**Calculated band gap and ionisation energy for films that contain silver**

Below are the band gap and ionisation energy of 7 films that contain silver. The calculations used PBEsol as implemented in SIESTA. These calculations start from structures relaxed with PBE.

| crystal | crystal structure | film | band gap (eV) | ionisation energy (eV) |
|---|---|---|---|---|
| Ba2AgAuBi2(11-20) | P-6m2 | 10.0 Å | 0.39 | 3.23 |
| LaAgSO(100) | P4/nmm | 8.2 Å | 1.50 | 4.00 |
| Ag2Se(001) | P2_12_12_1 | 7.7 Å | 0.52 | 5.19 |
| AgInTe2(11-20) | R3m | 4.7 Å | 1.55 | 5.43 |
| Ag2GeS3(010) | Cmc2_1 | 10.6 Å | 1.01 | 5.58 |
| LiAgF2(100) | Pmn2_1 | 4.7 Å | 1.72 | 5.81 |
| Li3AgBrCl3(100) | I4mm | 7.8 Å | 2.88 | 5.95 |

Li3AgBrCl3(100) has the largest band gap in the table, 2.88 eV, and Ba2AgAuBi2(11-20) has the smallest band gap, 0.39 eV. Crystals with a larger band gap mostly have a higher ionisation energy as well. The tendency does not hold for LaAgSO(100) and Ag2Se(001). Although LaAgSO(100) has a larger band gap (1.50 eV against 0.52 eV), its ionisation energy of 4.00 eV is lower than the 5.19 eV of Ag2Se(001).